### Table of mean nearest-neighbour distance and minimum direct gap for crystals that contain selenium

Each row is one of 10 crystals that contain selenium. The columns hold mean nearest-neighbour distance and minimum direct gap. The values come from LAK calculations run in VASP.

| crystal | structure | mean nearest-neighbour distance (Å) | minimum direct gap (eV) |
|---|---|---|---|
| InAgSe2 | I-42d | 2.66 | 0.7 |
| MgHgSe2 | R3m | 2.62 | 0.8 |
| MgCdSe2 | P-4m2 | 2.62 | 2.3 |
| Zn2TeSe | R3m | 2.55 | 1.2 |
| ZnInAsSe | R3m | 2.53 | 0.8 |
| ZnSe | zinc blende | 2.49 | 2.1 |
| Mg2SeS | P3m1 | 2.49 | 3.9 |
| Ga2TeSeS | Cc | 2.41 | 2.5 |
| Al2SeS | Pmn2_1 | 2.34 | 2.3 |
| KSeCN | Pbcm | 1.77 | 4.2 |

Where the minimum direct gap is larger, the mean nearest-neighbour distance is usually smaller. MgCdSe2 and ZnInAsSe run against this tendency. The minimum direct gap of MgCdSe2 is larger, at 2.3 eV against 0.8 eV. Yet its mean nearest-neighbour distance is larger, at 2.62 Å against 2.53 Å. A further case runs against the tendency. For Mg2SeS, the minimum direct gap is 3.9 eV, and for Al2SeS it is 2.3 eV. The mean nearest-neighbour distance of Mg2SeS is larger, at 2.49 Å compared to 2.34 Å for Al2SeS.